For 12 crystals of space group P1, the density, Debye temperature and shear modulus given here come from PET-OMAD-S calculations run in UPET 0.3.1.

```
crystal         density (g/cm³)  elastic Debye temperature (K)  shear modulus (GPa)
MgZn3Si4N8                 4.45                            761               111.94
Si4SnC                     3.75                            477                53.12
Mg2WMoH4O10                3.85                            400                29.03
Al6Ga4In2As3P9             3.74                            379                38.09
AlIn5AsP5                  4.61                            292                30.31
Cu3AgGe2S6                 4.69                            288                24.46
Te2Se7                     5.84                            218                22.35
Mg4Te2SeS                  3.38                            214                12.80
ZnHgSnSeS3                 5.42                            204                17.29
ZnHgSnSe3S                 5.96                            190                17.19
LiZnPTeSe3                 4.33                            178                10.77
LiZnPTe3Se                 4.71                            154                 9.43
```

Among these crystals, the highest shear modulus belongs to MgZn3Si4N8 and the lowest shear modulus to LiZnPTe3Se. A higher Debye temperature generally goes with a higher shear modulus across these crystals. Compare Mg2WMoH4O10 with Al6Ga4In2As3P9: the Debye temperature is 400 K against 379 K, while the shear modulus is 29.03 GPa against 38.09 GPa, so the shear modulus of Mg2WMoH4O10 is lower despite its higher Debye temperature. Averaged over the 6 crystals that contain selenium, the shear modulus is 14.97 GPa, compared with 47.83 GPa for the rest.